The longitudinal speed of sound, bulk modulus and maximum zone-centre phonon frequency without LO shift of crystals that contain silicon, as calculated

The table below gives the longitudinal speed of sound, bulk modulus and maximum zone-centre phonon frequency without LO shift of 17 crystals that contain silicon, as calculated with SevenNet-l3i5 in SevenNet.

```
crystal	longitudinal speed of sound (km/s)	bulk modulus (GPa)	max. phonon at Γ, no LO shift (cm⁻¹)
Si2Ge3Sn2C (Cmm2)	4.558	68.89	728.71
CdNi2Si (P6_3/mmc)	4.844	113.94	365.06
SiGeSnN4 (P2_1/m)	6.947	160.80	925.04
Ni2SiGe (P2_1/m)	5.636	162.58	358.59
Co4SiGe3 (R3)	5.381	165.34	365.56
Ni2IrSi6 (I4/mmm)	5.643	166.12	357.88
Ti3MoSi4 (Pm)	7.470	177.17	450.15
Ni6Ru2Si3Ge (Pm)	5.486	185.07	392.94
HfFeNiSi2 (Cccm)	5.652	191.70	485.56
NbSi7C8 (R3m)	9.556	197.06	861.46
Ti3V3Si2C4 (P3m1)	8.097	200.23	647.21
WMo3Si8 (C2/m)	6.861	206.31	468.50
Zr2NbSiO8 (Cmmm)	8.095	211.00	738.30
TiSiGeSnO8 (Imm2)	8.281	213.81	788.42
Zr2TiSiO8 (Cmmm)	8.718	222.19	768.69
Hf2SiGeO8 (C2/m)	7.101	222.43	778.48
HfTi2SiO8 (Pmmm)	8.063	227.44	862.74
```

The highest maximum zone-centre phonon frequency without LO shift in the table is found for SiGeSnN4 (925.04 cm⁻¹), and the lowest for Ni2IrSi6 (357.88 cm⁻¹). A tendency can be seen for the longitudinal speed of sound to be higher where the maximum zone-centre phonon frequency without LO shift is higher.

Against this tendency, Si2Ge3Sn2C has a higher maximum zone-centre phonon frequency without LO shift than Ni2IrSi6 (728.71 cm⁻¹ against 357.88 cm⁻¹) and still a lower longitudinal speed of sound (4.558 km/s against 5.643 km/s). Similar values of maximum zone-centre phonon frequency without LO shift, 728.71 cm⁻¹ for Si2Ge3Sn2C and 738.30 cm⁻¹ for Zr2NbSiO8, go here with clearly different longitudinal speeds of sound: 4.558 km/s and 8.095 km/s. For the 5 crystals that contain nickel, the mean maximum zone-centre phonon frequency without LO shift is 392.01 cm⁻¹. For the remaining ones, it is 698.61 cm⁻¹.